### Results for crystals of space group P6_3/mmc, formation energy, bulk modulus and elastic constant C33

The table below lists the formation energy, bulk modulus and elastic constant C33 of 6 crystals of space group P6_3/mmc, all calculated with LDA in the unnamed code.

```
crystal  formation energy (eV/atom)  bulk modulus (GPa)  C33 (GPa)
Na2MgCd                       0.002               21.98         27
Na2MgZn                       0.097               22.67         28
Na2MgHg                      -0.156               25.64         33
NbPbS2                       -1.073               86.36        216
TaPbS2                       -1.041               87.97        211
ScAlO3                       -3.647              219.83        328
```

There is a general tendency for the elastic constant C33 to be higher where the bulk modulus is higher, with some exceptions. One pair that goes against the trend is TaPbS2 and NbPbS2. The bulk modulus is 87.97 GPa for TaPbS2 and 86.36 GPa for NbPbS2, while the elastic constant C33 is 211 GPa and 216 GPa, so the elastic constant C33 of TaPbS2 is lower despite its higher bulk modulus. For the 3 crystals that contain sodium, the mean bulk modulus is 23.43 GPa. The rest of the table averages 131.39 GPa. ScAlO3 has the highest bulk modulus in the table at 219.83 GPa, while Na2MgCd has the lowest at 21.98 GPa.